## Electron mean free path at 300 K and electron–phonon coupling constant of crystals that contain palladium

This file covers 9 crystals that contain palladium. Their electron mean free path at 300 K and electron–phonon coupling constant are results of calculations with PBEsol in the unnamed plane-wave code, not measured values. The mean atomic mass is determined by the formula and is therefore independent of the method used.

| crystal | structure | mean atomic mass (u) | electron mean free path at 300 K (nm) | electron–phonon coupling λ |
|---|---|---|---|---|
| Nb3Pd | Cmmm | 96.28 | 4.96 | 0.6 |
| PdTe2 | CdI2 type | 120.54 | 8.12 | 0.5 |
| Zr2PdSb3 | P-4m2 | 109.02 | 5.50 | 0.5 |
| PdPtSiGe | Pmn2_1 | 100.55 | 8.08 | 0.4 |
| Pd2Si | P-62m | 80.31 | 9.99 | 0.3 |
| TiPd7 | Fm-3m | 99.10 | 6.33 | 0.3 |
| MgPd3 | Cu3Au type | 85.89 | 12.13 | 0.3 |
| InCuPd2 | P4/mmm | 97.80 | 27.57 | 0.1 |
| PdRhO2 | R-3m | 60.33 | 25.77 | 0.1 |

Crystals with a longer electron mean free path at 300 K tend to have a smaller electron–phonon coupling constant, although the relation is not strict. The tendency does not hold for PdTe2 and TiPd7. Although the electron mean free path at 300 K of PdTe2 is longer (8.12 nm compared with 6.33 nm), its electron–phonon coupling constant, 0.5, is larger than that of TiPd7, 0.3. Within the table, the electron mean free path at 300 K is longest for InCuPd2, at 27.57 nm, and shortest for Nb3Pd, at 4.96 nm.